**Calculated Fermi velocity and lattice parameter c of crystals of space group R-3m that contain carbon**

The table below lists the Fermi velocity and lattice parameter c of 9 crystals of space group R-3m that contain carbon, all calculated with r2SCAN in GPAW.

| crystal | mean Fermi velocity (×10⁵ m/s) | c (Å) |
|---|---|---|
| TiCrC2 | 3.036 | 14.55 |
| TiVC2 | 4.255 | 14.71 |
| TaVC2 | 4.997 | 14.86 |
| Ti2CN | 6.176 | 14.88 |
| HfCrC2 | 3.710 | 14.90 |
| HfAlC2 | 4.708 | 15.05 |
| WMoC2 | 6.416 | 15.09 |
| TiNbC2 | 6.501 | 15.25 |
| HfMoC2 | 5.256 | 15.60 |

In most cases, a crystal with a larger lattice parameter c than another also has a higher Fermi velocity. An example of an exception is provided by HfCrC2 and TaVC2. The lattice parameter c is larger for HfCrC2 (14.90 Å) than for TaVC2 (14.86 Å), but the Fermi velocity is lower for HfCrC2, at 3.710 ×10⁵ m/s against 4.997 ×10⁵ m/s. The comparison of HfAlC2 with Ti2CN gives a further case of this kind. With a lattice parameter c of 15.05 Å, HfAlC2 lies above Ti2CN at 14.88 Å, and still its Fermi velocity (4.708 ×10⁵ m/s) is lower than that of Ti2CN (6.176 ×10⁵ m/s).